# Computed mean nearest-neighbour distance, density and density of states near the Fermi level across crystals of space group Pmmn

For 13 crystals of space group Pmmn, the table gives mean nearest-neighbour distance, density and density of states near the Fermi level. The values come from PBEsol calculations that I run in Quantum ESPRESSO. No calculation goes into the mean atomic mass. The formula fixes it.

```
crystal  mean nearest-neighbour distance (Å)  mean atomic mass (u)  density (g/cm³)  DOS within 0.2 eV of the Fermi level (states/eV per atom)
Ti3Sn                                 2.8131                 65.58             6.27                                                       1.08
Co3Ag                                 2.4469                 71.17             9.80                                                       1.08
Ti3Al                                 2.7710                 42.65             4.37                                                       0.94
FeNi                                  2.4349                 57.27             8.79                                                       0.85
NbNi3                                 2.4957                 67.25             9.40                                                       0.64
Nb2CN                                 2.1820                 52.96             8.16                                                       0.41
HfTiN2                                2.1495                 63.59            10.12                                                       0.36
TiNiSi2                               2.3700                 40.68             5.19                                                       0.34
AlCu3                                 2.5579                 54.41             7.54                                                       0.32
InAu3                                 2.9017                176.43            16.43                                                       0.31
NiSi                                  2.3335                 43.39             6.38                                                       0.27
Ag3Sn                                 2.9119                110.58            10.20                                                       0.26
Zr2CN                                 2.2900                 52.12             7.05                                                       0.22
```

The density tells you little about the density of states near the Fermi level here. The two show no clear link in this table. Ti3Sn has a density of states near the Fermi level of 1.08 states/eV per atom and NiSi one of 0.27 states/eV per atom, although their density is almost the same (6.27 g/cm³ and 6.38 g/cm³).